Below you will find 8 crystals of space group Pnnm that contain tellurium, each with its lattice parameter a and lattice parameter b. These numbers were calculated, not measured: the method is PET-OMat-S, and the program is UPET 0.3.1.

| crystal | a (Å) | b (Å) |
|---|---|---|
| P2TeO8 | 7.007 | 7.755 |
| CrGeTe2 | 6.916 | 7.355 |
| MoTe2 | 6.112 | 6.856 |
| IrTe2 | 5.498 | 6.505 |
| RhTe2 | 5.460 | 6.496 |
| RuTe2 | 5.348 | 6.455 |
| CoTe2 | 5.326 | 6.311 |
| FeTe2 | 5.321 | 6.252 |

The largest lattice parameter a belongs to P2TeO8 (7.007 Å), and the smallest to FeTe2 (5.321 Å). The order of the crystals by lattice parameter b matches their order by lattice parameter a exactly.